The following 10 crystals of space group P-43m that contain arsenic are listed with their lattice parameters a, as calculated in SIESTA with LDA. Unlike the other columns, the mean atomic mass needs no calculation. The formula gives it.

| crystal | mean atomic mass (u) | a (Å) |
|---|---|---|
| In4As3P | 89.4 | 6.01 |
| In4As3N | 87.3 | 5.79 |
| Ga4SbAs3 | 78.2 | 5.75 |
| Ga3InAs4 | 78.0 | 5.75 |
| Ge3As4 | 73.9 | 5.42 |
| Ga4As3P | 66.8 | 5.58 |
| GaAl3As4 | 56.3 | 5.66 |
| Ga4AsP3 | 55.8 | 5.48 |
| Si3As4 | 54.8 | 5.30 |
| Al4As3P | 45.5 | 5.60 |

The mean atomic mass and the lattice parameter a tend to rise together in this table. A crystal with a higher mean atomic mass will most often have a larger lattice parameter a. A few may break the pattern. The trend does not hold for every pair. Compare Ge3As4 with Al4As3P. The mean atomic mass of Ge3As4 is 73.9 u, that of Al4As3P is 45.5 u. But the lattice parameter a of Ge3As4 is smaller, at 5.42 Å against 5.60 Å.